Using Quantum ESPRESSO with PBEsol, the lattice parameter a, shear modulus and elastic constant C11 were calculated for each of 12 crystals of space group R32, and the table records the results.

```
crystal     a (Å)  shear modulus (GPa)  C11 (GPa)
ScGaO3     5.1415                 84.0        340
VW2N3      4.8727                236.5        709
ZrCdO3     5.5779                 40.8        232
VMo2N3     4.8600                230.5        680
YAlO3      5.3359                 79.4        327
Al2Ru3Mo3  6.8821                 94.5        359
KZn2BO3F2  4.9124                 13.3        101
TaW2N3     4.9780                210.6        681
TaV2N3     4.8453                254.4        642
Ta2VN3     4.9677                249.2        647
AlInO3     5.1839                 89.8        356
Al2W3Mo3   6.9778                140.7        436
```

As a rule, though not without exceptions, the crystals with the higher shear modulus were also those with the higher elastic constant C11. Comparing TaV2N3 with TaW2N3 gave a counterexample. The shear modulus of TaV2N3, 254.4 GPa, was higher than that of TaW2N3, 210.6 GPa, whereas its elastic constant C11, 642 GPa, was lower than the 681 GPa found for TaW2N3.

The elastic constant C11 was highest for VW2N3 and lowest for KZn2BO3F2, with values of 709 GPa and 101 GPa. For the 5 entries that contain nitrogen, the mean elastic constant C11 came to 672 GPa, whereas the other entries gave 307 GPa.